Calculations with r2SCAN in the unnamed code were carried out for 6 crystals of space group Cc that contain oxygen. The table gives the resulting volume per atom and density.

| crystal | volume per atom (Å³) | density (g/cm³) |
|---|---|---|
| ScBSO2 | 12.450 | 3.196 |
| ZrSiN2O | 15.372 | 3.529 |
| NaH3SeO5 | 11.524 | 2.665 |
| ScBS2O | 14.857 | 3.038 |
| SiSnN2O | 14.880 | 4.259 |
| NaH3SO5 | 10.647 | 2.153 |

The highest density in the table belongs to SiSnN2O (4.259 g/cm³), the lowest to NaH3SO5 (2.153 g/cm³). As a rule, the crystals whose volume per atom is larger are also those whose density is higher. The tendency is not without exceptions. The tendency does not hold for ZrSiN2O and SiSnN2O: with 15.372 Å³ the volume per atom of ZrSiN2O is larger than the 14.880 Å³ of SiSnN2O, while the density of ZrSiN2O, 3.529 g/cm³, is lower than that of SiSnN2O, 4.259 g/cm³. The density is obtained as the mean atomic mass divided by the volume per atom. With the mass in u and the volume in Å³, multiplication by 1.6605 gives the density in g/cm³. For the 3 crystals that contain sulfur, the density averages 2.796 g/cm³. The corresponding figure for the other crystals is 3.484 g/cm³.